# Point defects in crystals that contain oxygen compared by maximum atomic spin moment and maximum gap near the Fermi level

The table lists the maximum atomic spin moment and maximum gap near the Fermi level of 9 point defects in crystals that contain oxygen, calculated with RPBE in SIESTA. Before these calculations, the structures were relaxed with r2SCAN.

```
crystal	crystal structure	defect	max. spin moment of an atom (μB)	max. gap near the Fermi level (eV)
NiSbO3	R3	Sb-on-Ni antisite (site 1 of 2), cell of 40 atoms	1.4	0.7
Mg3Al2O6	R3m	Al vacancy (6-fold site), cell of 43 atoms	0.5	3.4
SrAu2O4	I4_1/a	Rb-doped, cell of 28 atoms	0.1	1.3
Mg2TiSiO6	R3	Ti vacancy, cell of 39 atoms	0.6	2.3
LaYTa2O8	C2	Cu interstitial, cell of 25 atoms	0.2	1.9
ScAlO3	R3c	H interstitial, cell of 71 atoms	0.1	4.8
CaMo2PbO8	I-4	Cu interstitial, cell of 25 atoms	0.5	1.4
SrLaAlO4	I4mm	Pb-doped, cell of 35 atoms	0.3	2.1
Zr2HfTiO8	I-4	Hf vacancy, cell of 47 atoms	0.7	2.5
```

No consistent trend connects the maximum atomic spin moment with the maximum gap near the Fermi level in the table.